# Computed defect formation energy and gap between filled and empty levels for sulfur vacancies

Calculations with PBEsol, performed in GPAW, provide the defect formation energy and gap between filled and empty levels of the 8 sulfur vacancies shown below.

```
crystal,crystal structure,defect,defect formation energy (eV),gap between filled and empty levels (eV)
PdSeS,P2_12_12_1,"S vacancy, cell of 23 atoms",1.76,0.00
TiS2,Fd-3m,"S vacancy, cell of 23 atoms",1.78,0.00
Cd5HgS6,Pm,"S vacancy (site 3 of 6), cell of 23 atoms",2.08,1.07
Pb5SeS4,R-3m,"S vacancy (site 1 of 2), cell of 29 atoms",2.08,0.15
PbS,rock salt,"S vacancy, cell of 53 atoms",2.15,0.00
Ga8Se5S3,–,"S vacancy (site 1 of 3), sheet, cell of 31 atoms",2.87,0.71
MgZnCd2S4,P3m1,"S vacancy (next to 1 Cd and 3 Zn), cell of 31 atoms",3.31,1.37
AlCuS2,I-42d,"S vacancy, cell of 31 atoms",3.49,1.83
```

At 3.49 eV, the S vacancy in AlCuS2 has the highest defect formation energy in the table, and the S vacancy in PdSeS, at 1.76 eV, has the lowest. As a rule, though with some exceptions, the defect formation energy is higher for crystals whose gap between filled and empty levels is larger. The tendency does not hold for the S vacancy in Cd5HgS6 and the S vacancy in PbS: the S vacancy in Cd5HgS6 has the larger gap between filled and empty levels of the two, 1.07 eV against 0.00 eV, but its defect formation energy, 2.08 eV, is lower than that of the S vacancy in PbS, 2.15 eV. The defects are neutral, and their energies refer to atoms exchanged with the pure elements.